**Crystals that contain tin: mean nearest-neighbour distance, minimum direct gap, formation energy and effective electron mass**

We calculated mean nearest-neighbour distance, minimum direct gap, formation energy and effective electron mass for 14 crystals that contain tin with PBEsol. VASP 6.6.1 was used for all runs. The results are listed below.

```
crystal         structure  mean nearest-neighbour distance (Å)  minimum direct gap (eV)  formation energy (eV/atom)  electron mass (mₑ)
ZrPdSn       half-Heusler                                 2.73                      1.0                      -0.842               0.524
Na2MgSnSe3S            Cm                                 2.55                      1.1                      -0.851               0.243
BaCaSn2O6           Fm-3m                                 2.21                      1.1                      -2.258               0.188
Tl4SnS4             P-43m                                 2.75                      1.3                      -0.288               0.369
HfGe2SnO8            P2/m                                 1.93                      1.4                      -2.191               0.261
LiSnNO             Pca2_1                                 1.98                      1.5                      -1.007               0.274
HfSnN2               Ima2                                 2.08                      1.6                      -0.857               0.417
SrTi2SnO6            Amm2                                 1.98                      1.9                      -2.824               0.773
SnPbO3             Pca2_1                                 2.09                      2.1                      -1.487               0.583
Mg2SiSnO6              Cc                                 1.84                      2.2                      -2.432               0.376
BaZrSn2O7            Imma                                 2.11                      2.3                      -2.382               0.334
SnC3O8                 C2                                 1.43                      2.9                      -1.121               0.693
Ba2Zr3SnO9         P4/mmm                                 2.25                      3.1                      -3.088               0.969
Si3SnO8                C2                                 1.65                      3.5                      -2.496               0.750
```

The minimum direct gap and the effective electron mass tend to increase together in this table. An exception: LiSnNO has a larger minimum direct gap than ZrPdSn (1.5 eV against 1.0 eV), yet its effective electron mass of 0.274 mₑ is smaller than the 0.524 mₑ of ZrPdSn. BaZrSn2O7 is another exception. It has the larger minimum direct gap (2.3 eV against 1.6 eV for HfSnN2), but its effective electron mass is smaller: 0.334 mₑ against 0.417 mₑ. For Ba2Zr3SnO9 the effective electron mass is 0.969 mₑ, the largest value here. For BaCaSn2O6 it is 0.188 mₑ, the smallest value.